# Elemental crystals and their density and volume per atom

This table gives density and volume per atom for 11 elemental crystals. The values are not measured. They were calculated with BLYP, using the unnamed code. Compared with measurements, BLYP usually overestimates volumes slightly and so underestimates densities slightly.

```
crystal	structure	density (g/cm³)	volume per atom (Å³)
Ir	P6_3/mmc	20.9	15.3
Hf	P6_3/mmc	12.7	23.3
Pd	P6_3/mmc	10.8	16.4
Fe	fcc	8.7	10.7
Co	Pm-3m	7.8	12.5
La	P6/mmm	5.8	40.0
Zn	diamond	3.9	27.8
Cs	hcp	1.8	119.9
Rb	I4/mmm	1.5	95.4
Ca	Pm-3m	1.5	45.5
Rb	C2/c	1.4	99.3
```

The volume per atom is largest for Cs, at 119.9 Å³, and smallest for Fe, at 10.7 Å³. The table shows a tendency for the volume per atom to decrease as the density increases. Some crystals do not fit this tendency. Hf and Co do not follow this tendency. Hf has the higher density (12.7 g/cm³ against 7.8 g/cm³), but its volume per atom is larger (23.3 Å³ against 12.5 Å³). Hf is denser than Co even though its volume per atom is larger. The reason is that its atoms are heavier on average: the mean atomic mass is 178.49 u for Hf and 58.93 u for Co. Density is the mean atomic mass divided by the volume per atom, so the heavier atoms outweigh the larger volume.